We calculated minimum direct gap and density for 8 crystals that contain gallium. The method was PBEsol+U, and the program was VASP 6.6.1. The formula of each crystal fixes its mean atomic mass. The calculations play no part in it.

```
crystal            minimum direct gap (eV)  density (g/cm³)  mean atomic mass (u)
AlGaCu2Te4 (I-4)                     0.892              5.7                  91.8
GaCuSe2 (I-42d)                      0.726              5.6                  72.8
AlGaCu2Se4 (I-4)                     0.880              5.2                  67.5
AlGaCu2S4 (I-4)                      1.666              4.0                  44.0
GaCuO2 (P6_3/mmc)                    2.289              6.3                  41.3
AlGaCu2O4 (C2/m)                     2.242              5.8                  36.0
Zn2GaPN4 (I-4)                       3.474              5.9                  35.9
ScZnGaO4 (R3m)                       2.758              5.2                  34.9
```

Sorting by the mean atomic mass roughly sorts the crystals by the minimum direct gap in reverse. The tendency does not hold for AlGaCu2Te4 and GaCuSe2. AlGaCu2Te4 has a higher mean atomic mass (91.8 u vs. 72.8 u). Its minimum direct gap is nonetheless larger (0.892 eV vs. 0.726 eV). For the 3 crystals that contain oxygen, the mean minimum direct gap is 2.430 eV. For the rest it is 1.528 eV.